### Band gaps of crystals that contain sodium

The table holds 18 crystals that contain sodium. It lists their band gaps. Elk was used to compute these with PBE. The geometry of each crystal was first relaxed with PBEsol. The column for mean atomic mass needs no calculation. It follows directly from the formula.

```
crystal	structure	mean atomic mass (u)	band gap (eV)
NaPb3	Cu3Au type	161	0.000
NaAu2	P6/mmm	139	0.000
KNaGa2Te4	I422	89	0.379
NaAuCl2	Amm2	73	0.000
NaLu2AgO4	I-4m2	68	0.470
Na6ZnCd2	C2/m	48	0.000
KNaTaNbO6	F-43m	43	1.926
NaCdO2	P4/mmm	42	0.000
KNaZrN2	P-4m2	36	1.525
NaYF4	R-3m	31	6.933
NaAlS2	I4_1/amd	29	2.134
Na2Li2SeO	R3m	26	1.700
Na8S3O	Pm-3m	25	2.133
NaScF4	R-3m	24	6.351
Na2AlBC2	P-6m2	18	0.000
NaH	rock salt	12	3.796
NaAlH4	I4_1/a	9	4.635
NaLiH2	P4/mmm	8	3.733
```

Crystals with a larger band gap mostly have a lower mean atomic mass. This is a tendency, not a strict rule. Compare KNaTaNbO6 with Na2AlBC2. The band gap is larger for KNaTaNbO6, at 1.926 eV against 0.000 eV. The mean atomic mass of KNaTaNbO6, 43 u, is nevertheless higher than that of Na2AlBC2, 18 u. NaYF4 and NaLiH2 are also an exception. NaYF4 has the larger band gap, with 6.933 eV against 3.733 eV. Yet its mean atomic mass is higher, with 31 u against 8 u. Consider the 3 crystals that contain hydrogen. On average their band gap is 4.055 eV. The other crystals average 1.570 eV. Not all of these crystals are known to be makeable. Calculations like these cannot decide that. Some exist only on paper.